Worked example: minimum direct gaps of crystals of space group C2

Using GLLB-SC as implemented in GPAW 26.7.0, the minimum direct gaps were calculated for 12 crystals of space group C2. The results are shown below. A relaxation with PBEsol preceded these calculations and provided the crystal structures. Unlike the other columns, the mean atomic mass comes straight from the formula and not from the calculations.

\begin{tabular}{lrr}
\hline
crystal & mean atomic mass (u) & minimum direct gap (eV) \\
\hline
TiSi2O6 & 22.23 & 6.893 \\
Si3CO8 & 18.69 & 9.877 \\
BiSbSe3 & 113.53 & 1.312 \\
Zn2BeHgTe4 & 106.35 & 1.673 \\
BiSbTe3 & 142.71 & 0.645 \\
SiO2 & 20.03 & 10.295 \\
ZrSi2GeO8 & 29.00 & 7.960 \\
Al2Ag2SeS3 & 55.61 & 3.361 \\
BiSbS3 & 85.38 & 2.064 \\
LiScAs2O7 & 28.52 & 6.530 \\
Si3Ge3N8 & 29.59 & 4.795 \\
YSc2AlN4 & 32.73 & 1.768 \\
\hline
\end{tabular}

Here the mean atomic mass and the minimum direct gap tend to move in opposite directions. A case that runs against it is SiO2, whose mean atomic mass of 20.03 u exceeds the 18.69 u of Si3CO8, while its minimum direct gap of 10.295 eV is larger than the value for Si3CO8, 9.877 eV. In this set, no crystal has a minimum direct gap above that of SiO2 (10.295 eV), and none has one below that of BiSbTe3 (0.645 eV).

These results do not settle whether each crystal can be made, and a few of them exist only on paper.